Table of band gap and effective hole mass: crystals that contain oxygen

For 14 crystals that contain oxygen, the band gap and effective hole mass were calculated with PBEsol using CP2K, and the table gives the results. The geometries used here were relaxed with HSE06 in an earlier step.

```
crystal,structure,band gap (eV),hole mass (mₑ)
SrCaO2,P-3m1,2.97,0.8
Ba3MoO6,C2/m,1.95,1.8
LuAl2BiO6,P4/mmm,2.67,1.0
Ba3Zr2HfO9,P-3m1,3.18,1.1
RbK2Nb3O9,P3m1,2.55,1.6
LaLuAl2O6,P4/mmm,3.06,0.8
KLi7O4,P-43m,3.96,3.1
Ba3Zr2PbO9,P-3m1,3.05,1.1
Mg2V2O7,C2/m,2.67,2.3
SrPbO2,P-3m1,0.73,0.6
Ba2Sn3O8,C2/m,2.17,2.2
Cd4SiSnO8,P2/m,0.55,5.3
LuYAl2O6,P4/mmm,2.87,0.7
Zn2GeSnO6,R3,1.83,2.2
```

The largest effective hole mass in the table belongs to Cd4SiSnO8, at 5.3 mₑ, and the smallest to SrPbO2, at 0.6 mₑ. In this table, the band gap and the effective hole mass show no clear relation. The 3 crystals that contain tin have a mean effective hole mass of 3.2 mₑ, the others one of 1.4 mₑ.